For 6 crystals of space group P3m1 that contain carbon I calculated the density, Poisson's ratio and elastic constant C44 with PBEsol, running the calculations in GPAW 26.7.0. The table lists the results.

```
crystal    density (g/cm³)  Poisson's ratio  C44 (GPa)
WSiC2                 8.48             0.30       72.0
Sn2PbC3               8.01             0.23       68.3
TiSi3C4               3.39             0.30       47.7
TiSi2C3               3.46             0.32       32.9
Si2Ge2SnC             4.72             0.24       49.7
Al2CS                 2.64             0.25       39.0
```

I see a tendency for crystals with a higher density to have a higher elastic constant C44 too, with some exceptions. Against this tendency, the elastic constant C44 of TiSi2C3 (32.9 GPa) is lower than that of TiSi3C4 (47.7 GPa), although TiSi2C3 has a higher density (3.46 g/cm³ against 3.39 g/cm³). Of all the crystals here, WSiC2 has the highest density (8.48 g/cm³) and Al2CS the lowest density (2.64 g/cm³).